The table below lists the mean nearest-neighbour distance, Young's modulus, elastic constant C33 and elastic constant C12 of 11 crystals that contain selenium, as calculated with PBEsol in VASP.

```
crystal             mean nearest-neighbour distance (Å)  Young's modulus (GPa)  C33 (GPa)  C12 (GPa)
NaAlSe2 (I-42d)                                   2.516                     25       24.1       24.9
CsLiSe (P4/nmm)                                   2.955                     32       28.4       10.3
LiInSe2 (P-4m2)                                   2.533                     36       41.2       16.8
Na6SeS2 (I4/mmm)                                  2.844                     43       52.5       17.1
ZnIn2Se4 (P-42m)                                  2.504                     52       54.1       30.3
Cd2TeSe (R3m)                                     2.681                     39       73.9       35.8
Mg3Be2Se4S (I-4m2)                                2.381                     59       96.8       26.8
Be2Cd2TeSe3 (P3m1)                                2.384                     59      131.6       38.9
Mg2SeS (R-3m)                                     2.648                    120      135.8       39.1
Fe2TeSe (P-6m2)                                   2.454                    107      187.0       57.0
Gd2SeO2 (P-3m1)                                   2.431                    157      192.2       85.0
```

A higher elastic constant C33 tends to go with a higher Young's modulus in this table. This does not hold for Cd2TeSe and Na6SeS2. The elastic constant C33 of Cd2TeSe is higher (73.9 GPa against 52.5 GPa), but its Young's modulus is lower (39 GPa against 43 GPa). A mean elastic constant C33 of 130.8 GPa is found for the 3 crystals that contain tellurium, compared with 78.1 GPa for the rest. The elastic constant C33 ranges from 24.1 GPa for NaAlSe2 to 192.2 GPa for Gd2SeO2.